# Minimum direct gap, density and mean nearest-neighbour distance of crystals of space group I4_1/amd

Each of the 11 crystals of space group I4_1/amd below appears with its minimum direct gap, density and mean nearest-neighbour distance. The values come from calculations with PBE in the unnamed code.

```
crystal  minimum direct gap (eV)  density (g/cm³)  mean nearest-neighbour distance (Å)
MnPbSe2                    0.709             7.09                               2.8301
LaAgO2                     1.305             6.78                               2.4318
HfSiO4                     5.649             6.77                               1.7219
HfTiO4                     3.559             6.47                               1.8599
BiPO4                      4.486             6.21                               1.7119
LuVO4                      2.897             6.12                               1.8105
CaWO4                      4.406             5.13                               1.8890
CaMnSe2                    1.260             4.55                               2.7955
ScPO4                      4.742             3.59                               1.6589
CaMnS2                     1.259             3.29                               2.6719
CaCrO4                     2.291             3.06                               1.7820
```

ScPO4 has the smallest mean nearest-neighbour distance of the set and MnPbSe2 the largest, with 1.6589 Å and 2.8301 Å. As a rule, the crystals with the larger mean nearest-neighbour distance show the smaller minimum direct gap. CaWO4 and CaCrO4 run against this trend: CaWO4 has the larger mean nearest-neighbour distance (1.8890 Å against 1.7820 Å), yet its minimum direct gap is larger, 4.406 eV against 2.291 eV.